### Calculated maximum zone-centre phonon frequency without LO shift and phonon-limited resistivity at 300 K for crystals of space group P4/mmm

Computed values of the maximum zone-centre phonon frequency without LO shift and phonon-limited resistivity at 300 K are given for 11 crystals of space group P4/mmm. We used r2SCAN within the unnamed code.

| crystal | max. phonon at Γ, no LO shift (cm⁻¹) | resistivity from phonons at 300 K (μΩ cm) |
|---|---|---|
| CuW | 246 | 15.38 |
| ZrVB2 | 715 | 11.00 |
| HfRu2Ge | 237 | 31.16 |
| TiRu2Ge | 321 | 26.66 |
| TiTaW2 | 268 | 13.91 |
| HfTiCO | 561 | 23.56 |
| CuIr | 246 | 15.91 |
| ZrNbC2 | 618 | 26.34 |
| TiTaRu2 | 252 | 36.66 |
| PdPt | 208 | 9.60 |
| TiTaAl6 | 364 | 15.87 |

The phonon-limited resistivity at 300 K reaches its maximum of 36.66 μΩ cm for TiTaRu2. Its minimum, 9.60 μΩ cm, belongs to PdPt. The phonon-limited resistivity at 300 K and the maximum zone-centre phonon frequency without LO shift show no clear relation in this table. For the 3 crystals that contain ruthenium, the phonon-limited resistivity at 300 K averages 31.49 μΩ cm. For the others, it averages 16.45 μΩ cm. TiRu2Ge and ZrNbC2 nearly match in phonon-limited resistivity at 300 K (26.66 μΩ cm against 26.34 μΩ cm). In maximum zone-centre phonon frequency without LO shift they differ clearly (321 cm⁻¹ against 618 cm⁻¹).